# A table of maximum gap near the Fermi level and maximum atomic spin moment for point defects in crystals that contain oxygen

Each row is one of 8 point defects in crystals that contain oxygen, with its maximum gap near the Fermi level and maximum atomic spin moment as calculated with HSE06 in the unnamed plane-wave code. Before any of these calculations, the crystal structures had been relaxed with PBE, which is another method.

```
crystal,crystal structure,defect,max. gap near the Fermi level (eV),max. spin moment of an atom (μB)
Na2TaNbO6,R3,"O vacancy (site 2 of 2), cell of 39 atoms",2.41,0.2
Sc2O3,R-3c,3.57% Pb,2.66,0.2
TiZnO3,Pna2_1,"Al-doped, cell of 40 atoms",3.85,0.5
La2O3,P-3m1,"P-doped, cell of 30 atoms",2.83,0.5
Ba2MnO3,C2/c,"Mn vacancy, cell of 23 atoms",1.65,3.8
MnZnO2,P1,"Zn vacancy (site 2 of 2), cell of 31 atoms",0.94,4.0
Mn3O4,I4_1/amd,"O interstitial, cell of 29 atoms",0.74,4.1
LaGd3O6,Pm,"As-doped, cell of 30 atoms",2.25,6.9
```

On the whole, maximum atomic spin moment and maximum gap near the Fermi level pull in opposite directions, in the sense that crystals whose maximum atomic spin moment is larger mostly have a smaller maximum gap near the Fermi level. One exception is Al-doped TiZnO3 against the O vacancy in Na2TaNbO6: Al-doped TiZnO3 has the larger maximum atomic spin moment (0.5 μB against 0.2 μB), yet its maximum gap near the Fermi level is larger, 3.85 eV against 2.41 eV.